For 15 crystals of two elements we calculated density and volume per atom with PBE, using the unnamed plane-wave code, and collected the results in the table. Unlike the other columns, the mean atomic mass comes from the formula and was not calculated.

```
crystal   structure  mean atomic mass (u)  density (g/cm³)  volume per atom (Å³)
Ta2Sn        I4/mmm                   160             13.8                  19.3
AgRh2        P6/mmm                   105             11.2                  15.5
WSn3     Cu3Au type                   135             10.1                  22.3
ZnTl2        P4/nmm                   158              9.5                  27.6
Nb2Cu        P6/mmm                    83              8.3                  16.6
AgSn2        P6/mmm                   115              7.7                  24.9
B2Bi3        P6/mmm                   130              7.5                  28.9
NbAs           P3m1                    84              6.8                  20.4
InAs3         Im-3m                    85              6.4                  22.1
Sb5S2          R-3m                    96              5.6                  28.4
Sn2F3          R-3c                    59              5.4                  18.1
Ti2C5         P-3m1                    22              3.9                   9.6
AlN           Fd-3m                    20              3.0                  11.3
Mg3Te2       P6/mmm                    66              3.0                  36.1
Ca2S3         P-3m1                    35              2.5                  23.8
```

The mean atomic mass and the density tend to rise together: a higher mean atomic mass usually comes with a higher density. An exception appears with Sb5S2 (mean atomic mass 96 u, density 5.6 g/cm³) and Nb2Cu (mean atomic mass 83 u, density 8.3 g/cm³): the crystal with the higher mean atomic mass, Sb5S2, has the lower density. Sb5S2 has heavier atoms than Nb2Cu, yet it is less dense. Each atom takes up 28.4 Å³, against 16.6 Å³ for Nb2Cu, and that accounts for the difference. The same happens for ZnTl2 and AgRh2. Although ZnTl2 has the higher mean atomic mass of the two (158 u for ZnTl2, 105 u for AgRh2), its density is lower, with 9.5 g/cm³ against 11.2 g/cm³ for AgRh2. The lower density of ZnTl2 comes from its larger volume per atom: 27.6 Å³ for ZnTl2 and 15.5 Å³ for AgRh2. This outweighs the heavier atoms of ZnTl2. The density ranges from 2.5 g/cm³ for Ca2S3 up to 13.8 g/cm³ for Ta2Sn. For the 4 crystals that contain tin, the mean density is 9.2 g/cm³. For all other crystals it is 6.2 g/cm³.

PBE usually gives volumes slightly larger than measured ones, and so densities slightly too low.